Calculations with PBEsol in Quantum ESPRESSO supply the transverse speed of sound and volume per atom of the 10 crystals of space group P4/mmm that contain bromine gathered in the following table. Only the mean atomic mass was not calculated, since it follows directly from the formula.

```
crystal     transverse speed of sound (km/s)  mean atomic mass (u)  volume per atom (Å³)
Rb2IBr                                   1.3                  94.4                 44.52
K2IBr                                    1.5                  71.2                 38.89
RbKBr2                                   1.5                  71.1                 37.58
Rb2BrF                                   1.6                  67.5                 33.27
Sr2CaAsBr3                               2.3                  75.7                 32.15
RbAgBr2                                  1.4                  88.3                 30.73
SrCa2AsBr3                               2.5                  68.9                 30.50
Na2IBr                                   1.7                  63.2                 29.75
KLiBr2                                   1.9                  51.5                 28.77
Ag2BrCl                                  1.2                  82.8                 21.61
```

Broadly, the mean atomic mass and the transverse speed of sound move in opposite directions, with some exceptions. Against this tendency, Sr2CaAsBr3 has a higher mean atomic mass than Rb2BrF (75.7 u against 67.5 u) but a higher transverse speed of sound (2.3 km/s against 1.6 km/s). A further exception is found for SrCa2AsBr3 and Na2IBr. SrCa2AsBr3 has the higher mean atomic mass (68.9 u against 63.2 u), yet its transverse speed of sound of 2.5 km/s is higher than the 1.7 km/s of Na2IBr. Among the 4 crystals that contain rubidium, the mean transverse speed of sound is 1.4 km/s, compared with 1.8 km/s for the remaining ones.